# Calculated values of density of states near the Fermi level and change in volume per atom for point defects in crystals that contain nitrogen

The density of states near the Fermi level and change in volume per atom of 12 point defects in crystals that contain nitrogen were computed at the r2SCAN level with the unnamed plane-wave code. The table below gives the results.

| crystal | crystal structure | defect | DOS within 0.4 eV of the Fermi level (states/eV per atom) | change in volume (%) |
|---|---|---|---|---|
| Ti2AlN | P6_3/mmc | Bi-doped, cell of 32 atoms | 0.44 | 4.0 |
| ZrV2CN2 | P3m1 | 12.5% S | 0.44 | 5.7 |
| TiMo7N8 | P3m1 | C-doped, cell of 32 atoms | 0.43 | 0.5 |
| CrMo3N4 | P-3m1 | Al-doped, cell of 32 atoms | 0.42 | 0.2 |
| ZrHf3Mo2N6 | R3 | Na-doped, cell of 48 atoms | 0.40 | 0.6 |
| WN | WC type | Bi-doped, cell of 36 atoms | 0.37 | 5.0 |
| NbMoN2 | P-6m2 | 6.25% C | 0.36 | 0.2 |
| Sc5N4 | R-3m | 6.25% P | 0.32 | 3.2 |
| ZrHfN2 | Pm | B-doped, cell of 24 atoms | 0.29 | 1.6 |
| HfN | rock salt | 12.5% Cd | 0.27 | 1.9 |
| Ta3CN2 | R32 | Bi-doped, cell of 24 atoms | 0.27 | 3.6 |
| MoN | P6_3/mmc | 25% Na | 0.18 | 4.3 |

Averaged over the 5 crystals that contain molybdenum, the change in volume per atom was 1.2 %, against 3.6 % for the rest. The density of states near the Fermi level and the change in volume per atom showed no evident connection across these crystals.